### Band gaps for a set of crystals that contain oxygen

For 10 crystals that contain oxygen, the band gaps were calculated with TPSS, using VASP 6.6.1, and are collected in the table that follows. Before these calculations, the structures were relaxed with a different method, PBEsol. The mean atomic mass requires no calculation of the kind described above, since it is fixed by the formula.

```
crystal                    mean atomic mass (u)  band gap (eV)
PbSeO4 (C2/c)                              58.4            3.5
CaZr2PbO6 (Amm2)                           52.6            3.3
ScBiO3 (R3c)                               60.4            3.2
ZrHfTi2O8 (C2/m)                           41.1            2.3
Mg2Zn3O5 (I-4m2)                           32.5            1.4
VRuO4 (Cmmm)                               36.0            0.0
SrAl2SnO6 (P4/mmm)                         35.6            0.0
BaNbO3 (cubic perovskite)                  55.6            0.0
ScTaBO (P-6m2)                             63.2            0.0
CdCu3O4 (Pm-3m)                            45.9            0.0
```

For these crystals, knowing the mean atomic mass tells us little about the band gap.

Whether each of these crystals can be made is not settled by calculations of this kind. Some of them exist only on paper.